The table below lists the effective hole mass and effective electron mass of 12 crystals of space group C2/m, as calculated with SCAN in VASP 6.6.1. All structures used here were previously relaxed with PBEsol. While the other quantities are calculated, the mean atomic mass is fixed by the chemical formula.

| crystal | mean atomic mass (u) | hole mass (mₑ) | electron mass (mₑ) |
|---|---|---|---|
| BiS2 | 91 | 0.312 | 0.36 |
| MnBiS2Cl | 73 | 0.609 | 0.54 |
| ZrHf2Sn3N8 | 65 | 0.419 | 0.17 |
| Zr2HfSn3N8 | 59 | 0.433 | 0.17 |
| Y5InN6 | 54 | 0.498 | 0.32 |
| ZrTiSn2S8 | 53 | 0.353 | 0.24 |
| Ba2GePbF12 | 49 | 3.284 | 1.35 |
| Sc5InN6 | 35 | 0.480 | 0.36 |
| MgAs2O6 | 30 | 3.028 | 0.44 |
| Si3GeO8 | 24 | 1.264 | 0.45 |
| Al2O3 | 20 | 3.889 | 0.39 |
| Si3CO8 | 19 | 1.481 | 0.73 |

The effective hole mass and the effective electron mass tend to increase together: where the effective hole mass is larger, the effective electron mass is mostly larger too. Zr2HfSn3N8 and BiS2 illustrate that the relation is not strict: Zr2HfSn3N8 has the larger effective hole mass of the two (0.433 mₑ against 0.312 mₑ), yet the smaller effective electron mass (0.17 mₑ against 0.36 mₑ). A mean effective electron mass of 0.19 mₑ is found for the 3 entries that contain zirconium, compared with 0.55 mₑ for the rest of the table.